### Calculated band gap and mean nearest-neighbour distance of crystals of space group Cm

The values in the table are the band gap and mean nearest-neighbour distance of 9 crystals of space group Cm, each calculated with PBEsol in VASP.

```
crystal       band gap (eV)  mean nearest-neighbour distance (Å)
Hf2GeSnO8               2.5                               1.9202
Al5GaP3N3               0.3                               2.0557
AlB3P4                  0.3                               2.0070
Ga4SbP3                 0.3                               2.3799
Ge7Sn5                  0.0                               2.5704
CoNi4Pt3Si8             0.0                               2.3017
NaLaZn2Ag2              0.0                               2.7698
CuAgSi4P6               0.0                               2.2459
MgZn2Si2GeP6            0.0                               2.2713
```

Broadly, the crystals with the larger mean nearest-neighbour distances were those with the smaller band gaps. A counterexample came from Ga4SbP3 and CuAgSi4P6: with 2.3799 Å the mean nearest-neighbour distance of Ga4SbP3 was larger than the 2.2459 Å of CuAgSi4P6, but its band gap of 0.3 eV was larger than 0.0 eV. The mean nearest-neighbour distance ranged from 1.9202 Å for Hf2GeSnO8 to 2.7698 Å for NaLaZn2Ag2.